### Density, maximum zone-centre phonon frequency without LO shift and minimum optical phonon frequency across crystals of three elements

For 15 crystals of three elements, the table gives density, maximum zone-centre phonon frequency without LO shift and minimum optical phonon frequency. Everything in it was computed with MACE-MPA-0+D3(BJ) in MACE. The mean atomic mass isn't a calculated result. It follows directly from the formula.

```
crystal,mean atomic mass (u),density (g/cm³),"max. phonon at Γ, no LO shift (cm⁻¹)",min. optical phonon at Γ (cm⁻¹)
La2GeCl2 (R-3m),84.3,4.77,213.86,67.20
CuAsBr4 (C2/m),76.3,4.79,222.25,-46.22
Sc2Te2Se (R3m),84.8,5.29,247.35,57.66
W3MoTe8 (Pmm2),139.0,9.34,249.58,19.33
MgZnBr4 (P2/m),68.2,4.45,280.00,65.39
MoTeSe (P6_3mc),100.8,7.48,304.61,21.10
Ga4Se3S (P3m1),68.5,4.70,313.97,21.90
Hf5SeS9 (P3m1),84.0,6.40,331.78,11.28
Hf3TiS8 (P-4m2),70.0,6.01,355.35,-31.10
YAlS3 (R32),42.4,3.42,363.72,97.57
SrCa3O4 (C2/m),34.0,3.87,463.63,139.63
Mg4Zn3O7 (Imm2),29.0,5.00,572.74,104.23
MnGa2O4 (spinel),36.9,5.51,667.10,120.17
Sc4AlN5 (R-3m),27.7,4.33,687.70,133.99
SnSiO4 (C222_1),35.1,3.66,978.86,66.63
```

Going up in maximum zone-centre phonon frequency without LO shift, the mean atomic mass mostly goes down: a higher maximum zone-centre phonon frequency without LO shift tends to come with a lower mean atomic mass. One exception is MoTeSe compared with CuAsBr4: the maximum zone-centre phonon frequency without LO shift of MoTeSe is higher (304.61 cm⁻¹ against 222.25 cm⁻¹), but its mean atomic mass is higher, at 100.8 u against 76.3 u. With 247.35 cm⁻¹ and 249.58 cm⁻¹, Sc2Te2Se and W3MoTe8 are almost level in maximum zone-centre phonon frequency without LO shift. Their mean atomic mass is another matter: 84.8 u against 139.0 u. The phonon frequencies are listed as usual, with imaginary ones given as negative numbers. A negative value therefore means the structure isn't stable in this form.